Table of bulk modulus, Young's modulus and density for crystals of space group Pm-3n

For 8 crystals of space group Pm-3n, we calculated the bulk modulus, Young's modulus and density with r2SCAN, using VASP. The results are collected in the table below.

| crystal | bulk modulus (GPa) | Young's modulus (GPa) | density (g/cm³) |
|---|---|---|---|
| MgO | 105 | 99 | 2.327 |
| Fe3As | 146 | 179 | 8.148 |
| Nb3Si | 190 | 197 | 7.563 |
| Ta3Au | 216 | 210 | 17.334 |
| Nb3Sb | 180 | 225 | 9.045 |
| Nb3Pt | 217 | 234 | 11.399 |
| Ta3Sb | 200 | 241 | 15.035 |
| PtW3 | 319 | 297 | 19.672 |

At the top of the range in bulk modulus sits PtW3 with 319 GPa, and at the bottom MgO with 105 GPa. As a rule, the bulk modulus tends to be higher where the density is higher. An example that does not fit is Fe3As, whose density (8.148 g/cm³) is higher than that of Nb3Si (7.563 g/cm³), although its bulk modulus (146 GPa) is lower than that of Nb3Si (190 GPa).